**Results for crystals of space group I4/mmm: densities**

This table covers 18 crystals of space group I4/mmm. Their densities come from PBEsol calculations run in SIESTA 5.4.2. The mean atomic mass column is derived from each formula rather than computed.

```
crystal	density (g/cm³)	mean atomic mass (u)
AlO	2.738	21.5
Cu	9.318	63.5
Sr4Sb2O	4.866	87.1
CsW2P2	8.376	112.5
Zr2Pb3O7	8.429	76.3
LaNi2Si2	6.519	62.5
CaRu2P2	6.428	60.8
BaCo2As2	7.106	81.0
Hf2Zn	12.403	140.8
Au3Pd5	15.082	140.4
Ca4Sb2O	3.995	60.0
InO	5.882	65.4
HfH2	11.753	60.2
AgTeSe2	7.013	98.4
ZrH2	5.765	31.1
AuPd3	14.241	129.1
In	7.303	114.8
LaPd2Ge2	8.631	99.4
```

Crystals with a higher mean atomic mass mostly have a higher density as well. Sr4Sb2O and HfH2 run against this tendency: Sr4Sb2O has the higher mean atomic mass (87.1 u against 60.2 u), yet its density is lower, 4.866 g/cm³ against 11.753 g/cm³.

Sr4Sb2O has heavier atoms than HfH2 yet the lower density. The explanation is its volume per atom of 29.74 Å³, against 8.50 Å³. Density is mean atomic mass divided by volume per atom, so a larger volume can outweigh heavier atoms. Split by whether they contain palladium, the crystals differ in mean density: 12.651 g/cm³ for those 3, 7.193 g/cm³ for the others.